The following table contains 8 single layers. For each, the density of states near the Fermi level and maximum atomic spin moment were computed with LDA in FLEUR. The atomic positions and cell parameters were fixed at the result of a preceding relaxation with PBE.

| crystal | DOS within 0.2 eV of the Fermi level (states/eV per atom) | max. spin moment of an atom (μB) |
|---|---|---|
| HfVTe2Se2 | 0.6 | 1.266 |
| VAsI | 1.3 | 1.022 |
| VAsBr | 1.0 | 0.864 |
| VSn3S8 | 0.4 | 0.709 |
| ZrTiMoS6 | 0.7 | 0.359 |
| VSe2 | 0.9 | 0.000 |
| NiPS3 | 0.7 | 0.000 |
| VS2 | 0.8 | 0.000 |

No clear relation between the density of states near the Fermi level and the maximum atomic spin moment can be seen in this table. At the two ends of the range in density of states near the Fermi level are VSn3S8, with 0.4 states/eV per atom, and VAsI, with 1.3 states/eV per atom. The 4 crystals that contain sulfur have a mean density of states near the Fermi level of 0.7 states/eV per atom, compared with 0.9 states/eV per atom for the remaining ones.